Results for films with (110) faces: maximum atomic spin moment and work function

The table below lists maximum atomic spin moment and work function for 9 films with (110) faces, all calculated with LDA in Quantum ESPRESSO 7.5.

| crystal | crystal structure | film | max. spin moment of an atom (μB) | work function (eV) |
|---|---|---|---|---|
| MnS(110) | rock salt | 8.5 Å | 3.5 | 4.58 |
| CoCuAg(110) | I4mm | 7.4 Å | 1.8 | 4.87 |
| MnRh(110) | CsCl type | 16.7 Å | 3.4 | 4.99 |
| Co(110) | fcc | 7.4 Å | 1.8 | 4.75 |
| FeNi2Pt(110) | Pmmm | 6.2 Å | 2.9 | 5.56 |
| Fe2Hg3Pd5(110) | – | 11 Å, Fe at the surface | 3.2 | 4.87 |
| Fe(110) | bcc | 13.6 Å | 2.3 | 5.23 |
| MnGa(110) | P4/mmm | 7.5 Å | 2.5 | 4.70 |
| Fe2CoCu(110) | Pmmm | 8.0 Å | 2.5 | 5.37 |

There is no obvious pattern connecting work function with maximum atomic spin moment in the table. If we split the table, the 3 crystals that contain cobalt come to 2.0 μB on average for maximum atomic spin moment, and the remaining ones to 3.0 μB.